### Table: volume per atom, band gap and density for crystals of space group Pbca

The table gives volume per atom, band gap and density for 11 crystals of space group Pbca, calculated with r2SCAN in the unnamed plane-wave code. The mean atomic mass is listed for reference. It was not computed. It is fixed by the formula.

```
crystal  volume per atom (Å³)  band gap (eV)  mean atomic mass (u)  density (g/cm³)
SiO2                      8.0            6.9                    20            4.139
ZrO2                     13.4            4.4                    41            5.109
LaTaO4                   13.9            3.2                    64            7.667
TiO2                     10.7            2.7                    27            4.123
ZnAs                     19.4            0.6                    70            5.997
CdAs                     24.0            0.5                    94            6.492
CdSb                     29.4            0.4                   117            6.606
NbO2                     10.8            0.0                    42            6.419
AuSn2                    24.6            0.0                   145            9.756
NbSb2O6                  13.7            0.0                    48            5.808
VO2                      10.2            0.0                    28            4.510
```

There is a trend here. As the mean atomic mass goes up, the volume per atom tends to go up too. Expect some exceptions. Not every pair follows the trend. For NbO2 the mean atomic mass is 42 u and the volume per atom is 10.8 Å³. For ZrO2 they are 41 u and 13.4 Å³. So NbO2 has the higher mean atomic mass, but its volume per atom is smaller. Look at the 7 crystals that contain oxygen. On average their volume per atom is 11.5 Å³. For all the others it is 24.4 Å³. Which crystal has the largest volume per atom? It is CdSb, at 29.4 Å³. The smallest belongs to SiO2, at 8.0 Å³.